For 10 crystals that contain phosphorus, the band gaps listed here come from calculations with PBEsol, carried out in GPAW. All values refer to crystal structures that were relaxed beforehand with PBE. The mean atomic mass listed in the table is not a result of the calculations. It follows directly from the chemical formula.

\begin{tabular}{lrrr}
\hline
crystal & structure & band gap (eV) & mean atomic mass (u) \\
\hline
AlP & zinc blende & 1.514 & 28.98 \\
YPO4 & I4\_1/amd & 5.797 & 30.65 \\
Ga2InB3P3N3 & P31m & 0.199 & 35.14 \\
Mg4Cu4AsP3 & P-43m & 0.417 & 43.27 \\
Mn3GaP & Pm-3m & 0.000 & 53.10 \\
Nb4Pd3P8 & P-4m2 & 0.000 & 62.58 \\
Ga3As2P & I-4m2 & 0.574 & 65.00 \\
Zn2SnSbP & P4mm & 0.000 & 80.44 \\
Cd3AsP & Cmme & 0.000 & 88.63 \\
ZrHfCoP & P-1 & 0.000 & 89.91 \\
\hline
\end{tabular}

The band gap and the mean atomic mass tend to pull in opposite directions: where the band gap is larger, the mean atomic mass is usually lower. The trend does not always hold. Ga3As2P has a larger band gap than Ga2InB3P3N3 (0.574 eV against 0.199 eV), yet its mean atomic mass is higher: 65.00 u compared with 35.14 u.